I calculated the formation energy and band gap of 8 crystals of four elements with PBE, using CP2K 2026.2, and put the results in the table below. The average atomic mass is fixed by the formula, so it doesn't depend on the calculations.

| crystal | structure | formation energy (eV/atom) | mean atomic mass (u) | band gap (eV) |
|---|---|---|---|---|
| BaCaHf2O6 | I4mm | -3.381 | 63.04 | 3.7 |
| Si3GePb4C8 | I-4m2 | 0.841 | 67.61 | 1.2 |
| Ti2TaNbSi8 | Pmm2 | -0.435 | 49.52 | 0.0 |
| Mn2Al6Cu3Re | C2/m | -0.207 | 54.05 | 0.0 |
| GaTlTeSe | P4/mbm | -0.473 | 120.17 | 0.6 |
| SrHf2PbO6 | Amm2 | -3.020 | 74.78 | 3.5 |
| NiPdSiGe | Pmm2 | -0.283 | 66.46 | 0.0 |
| Al2Ga2AsP3 | R3m | -0.520 | 45.16 | 1.3 |

Taking only the 3 crystals that contain silicon, the average band gap is 0.4 eV. The remaining crystals average 1.8 eV. As a rough trend, the entries with a larger band gap have a lower formation energy. It doesn't hold for every pair. For Si3GePb4C8 I get a band gap of 1.2 eV and a formation energy of 0.841 eV/atom, for Ti2TaNbSi8 a band gap of 0.0 eV and a formation energy of -0.435 eV/atom, so Si3GePb4C8 has the larger band gap but its formation energy is higher.